Calculated with PBE in VASP 6.6.1, the effective hole mass and mean nearest-neighbour distance of 10 crystals that contain silicon are summarized in the following table. The mean atomic mass is not a calculated quantity but follows directly from the chemical formula.

| crystal | structure | mean atomic mass (u) | hole mass (mₑ) | mean nearest-neighbour distance (Å) |
|---|---|---|---|---|
| ZrSi2GeO8 | I-4m2 | 29 | 2.1 | 1.713 |
| Hf2Si4GeSnO16 | P-4m2 | 38 | 2.2 | 1.716 |
| SiGeO4 | Cmmm | 27 | 1.3 | 1.823 |
| Ni4SiGeO8 | F-43m | 33 | 1.6 | 1.830 |
| ZrSiSn2O8 | C2/m | 40 | 1.8 | 1.923 |
| ZrSi6C7 | I-4m2 | 25 | 0.6 | 1.925 |
| SiSnC2 | P-4m2 | 43 | 0.4 | 1.996 |
| Si2GeSn3S12 | P1 | 48 | 1.8 | 2.250 |
| Si5Ge | Cmc2_1 | 36 | 0.3 | 2.368 |
| CrSi2 | P6_422 | 36 | 1.1 | 2.472 |

Among the crystals listed, the largest effective hole mass is found for Hf2Si4GeSnO16, at 2.2 mₑ, while Si5Ge has the smallest, at 0.3 mₑ. With few exceptions, the effective hole mass is smaller where the mean nearest-neighbour distance is larger. For Si2GeSn3S12 and SiGeO4, the trend does not hold: the mean nearest-neighbour distance is 2.250 Å for Si2GeSn3S12 and 1.823 Å for SiGeO4, whereas the effective hole mass is 1.8 mₑ and 1.3 mₑ, respectively, so the effective hole mass of Si2GeSn3S12 is larger.